Scandium vacancies: maximum shift of a host atom and outward shift of the neighbours

The table lists the maximum shift of a host atom and outward shift of the neighbours of 10 scandium vacancies, calculated with PBEsol in the unnamed plane-wave code.

| crystal | crystal structure | defect | max. shift of a host atom (Å) | mean outward shift of neighbours (Å) |
|---|---|---|---|---|
| ScInN2 | P3m1 | Sc vacancy, −2% biaxial strain in the (0001) plane, cell of 35 atoms | 0.427 | 0.246 |
| YSc2InN4 | I-4m2 | Sc vacancy (site 1 of 2), −0.75% biaxial strain in the (001) plane, cell of 39 atoms | 0.249 | 0.210 |
| ScGa2InO6 | R3 | Sc vacancy, cell of 39 atoms | 0.209 | 0.147 |
| YScInN3 | P3m1 | Sc vacancy (site 2 of 2), cell of 35 atoms | 0.191 | 0.179 |
| Sc3GeN2 | P6_3/mmc | Sc vacancy (6-fold site), cell of 35 atoms | 0.161 | 0.159 |
| Sc8ZrN6 | R-3 | Sc vacancy (6-fold site), cell of 29 atoms | 0.160 | 0.155 |
| Y2Sc3N5 | R-3m | Sc vacancy (site 2 of 2), cell of 39 atoms | 0.150 | 0.150 |
| ScC | rock salt | Sc vacancy, cell of 53 atoms | 0.139 | 0.139 |
| Sc6In2O | Fm-3m | Sc vacancy, cell of 35 atoms | 0.106 | 0.064 |
| ThSc3As4 | Pm-3m | Sc vacancy, cell of 31 atoms | 0.105 | 0.083 |

Of the crystals listed, the Sc vacancy in ScInN2 has the largest maximum shift of a host atom, at 0.427 Å, and the Sc vacancy in ThSc3As4 the smallest, at 0.105 Å. As a rule, the outward shift of the neighbours is larger where the maximum shift of a host atom is larger, with some exceptions. One exception is the Sc vacancy in ScGa2InO6. It has a larger maximum shift of a host atom than the Sc vacancy in Sc3GeN2, 0.209 Å against 0.161 Å, but a smaller outward shift of the neighbours, 0.147 Å against 0.159 Å. For the 5 crystals that contain indium, the mean maximum shift of a host atom comes to 0.236 Å. For the others it comes to 0.143 Å.